# Band gap and formation energy for a set of crystals of space group Pbcn

Here are the band gap and formation energy for 13 crystals of space group Pbcn. All values were calculated with PBE, using Quantum ESPRESSO 7.5.

```
crystal  band gap (eV)  formation energy (eV/atom)
W2C              0.000                       −0.07
La2O3            3.982                       −3.36
TiO2             2.612                       −3.03
Al2O3            5.321                       −2.88
W2B              0.000                       −0.12
Mo2C             0.000                       −0.19
YTaO4            3.380                       −3.09
GeO2             1.524                       −1.55
Ga2O3            2.132                       −1.74
TaAlO4           3.383                       −2.90
SiO2             5.321                       −2.54
V2C              0.000                       −0.54
ScTaO4           3.190                       −3.11
```

The lowest formation energy belongs to La2O3, at −3.36 eV/atom. The highest belongs to W2C, at −0.07 eV/atom. As a rule, a higher formation energy goes with a smaller band gap in this table, with some exceptions.

This does not hold for SiO2 and ScTaO4. Although SiO2 has a higher formation energy, −2.54 eV/atom against −3.11 eV/atom, its band gap of 5.321 eV is larger than the 3.190 eV of ScTaO4. The 9 crystals that contain oxygen have a mean formation energy of −2.69 eV/atom, the others one of −0.23 eV/atom.